**Computed values for crystals that contain molybdenum: shear modulus, elastic constant C12 and density**

The table below gives the shear modulus, elastic constant C12 and density of 9 crystals that contain molybdenum, calculated with PBEsol in CP2K 2026.2.

| crystal | structure | shear modulus (GPa) | C12 (GPa) | density (g/cm³) |
|---|---|---|---|---|
| CsMo2BiO8 | P-3m1 | 9.4 | 25 | 4.08 |
| MoSi2 | P6_222 | 160.9 | 77 | 6.31 |
| Cd3Mo | Cu3Au type | 50.8 | 98 | 9.70 |
| SrMoO3 | cubic perovskite | 85.0 | 116 | 6.12 |
| BaMoO3 | cubic perovskite | 97.6 | 123 | 7.06 |
| MoSiC2 | P3m1 | 103.5 | 146 | 5.32 |
| TiMo2N3 | P-6m2 | 213.6 | 165 | 7.97 |
| NbMo2 | CdI2 type | 103.9 | 172 | 9.76 |
| PtMoSi | half-Heusler | 9.8 | 201 | 10.37 |

The values of elastic constant C12 span the interval between CsMo2BiO8, with 25 GPa, and PtMoSi, with 201 GPa. Where the density is higher, the elastic constant C12 is generally higher too. Cd3Mo is an exception: its density is higher than that of MoSiC2 (9.70 g/cm³ against 5.32 g/cm³), yet its elastic constant C12 is lower (98 GPa against 146 GPa). Taking the 3 crystals that contain oxygen separately gives a mean elastic constant C12 of 88 GPa, while the remaining crystals average 143 GPa.